### Crystals that contain phosphorus: mean nearest-neighbour distance and density

Given below are mean nearest-neighbour distance and density of 12 crystals that contain phosphorus, as calculated with MACE-MPA-0+D3(BJ) using MACE. The mean atomic mass is not a calculated result. It follows from the formula.

```
crystal	structure	mean nearest-neighbour distance (Å)	mean atomic mass (u)	density (g/cm³)
Ga4As2PN	I-4	2.16	59.2	5.2
AlInP2	P3m1	2.41	50.9	3.7
In2AsP	Ama2	2.58	83.9	5.1
Ga2PN	P3m1	2.08	46.1	4.9
In4As3P	Pmm2	2.60	89.4	5.3
Al4GaIn5P10	Pm	2.41	53.1	3.8
Al5InP6	Cm	2.37	36.3	2.9
GaIn5As2P4	Pm	2.51	76.5	4.9
InP3O9	Cc	1.57	27.1	3.3
Na3P	P6_3/mmc	2.84	25.0	1.9
AlGaAsP	Pmm2	2.39	50.7	3.9
Zn2PCl	P3m1	2.34	49.3	3.7
```

In4As3P has the highest density in the table, at 5.3 g/cm³. Na3P has the lowest, at 1.9 g/cm³. A higher density mostly goes with a higher mean atomic mass here. Compare Ga2PN (density 4.9 g/cm³, mean atomic mass 46.1 u) with AlInP2 (density 3.7 g/cm³, mean atomic mass 50.9 u). Ga2PN has the higher density, yet the lower mean atomic mass. The lower density of AlInP2 despite its heavier atoms is due to the volume per atom, 22.9 Å³ against 15.5 Å³ for Ga2PN. Since density is mean atomic mass over volume per atom, the extra volume accounts for the difference.